### Minimum direct gaps of crystals of space group P3m1: calculated values

The table lists the minimum direct gaps of 18 crystals of space group P3m1, as calculated with PBE in FLEUR. The structures used here had been relaxed beforehand with PBE+D3(BJ). Unlike the other columns, the mean atomic mass follows directly from the formula.

| crystal | minimum direct gap (eV) | mean atomic mass (u) |
|---|---|---|
| W2Te3Se | 0.96 | 138 |
| ZrHf2Se5S | 0.87 | 97 |
| Mo4Te3Se5 | 0.92 | 97 |
| CuI | 1.58 | 95 |
| W2Mo2Se5S3 | 1.09 | 88 |
| Hf3SeS5 | 1.31 | 86 |
| GaIn3Se3S | 0.45 | 85 |
| Mo4Se7S | 0.99 | 81 |
| Mo2Se3S | 1.20 | 77 |
| Sn2SeS3 | 1.05 | 69 |
| ZrSeS | 1.21 | 67 |
| Sn3SeS5 | 1.20 | 66 |
| CeSO | 0.40 | 63 |
| Mo2SeS3 | 1.32 | 61 |
| Zr3SeS5 | 1.00 | 57 |
| TiSnSeS3 | 0.29 | 57 |
| SnPF | 0.92 | 56 |
| SiSeS | 1.45 | 46 |

The values show no evident connection between the minimum direct gap and the mean atomic mass.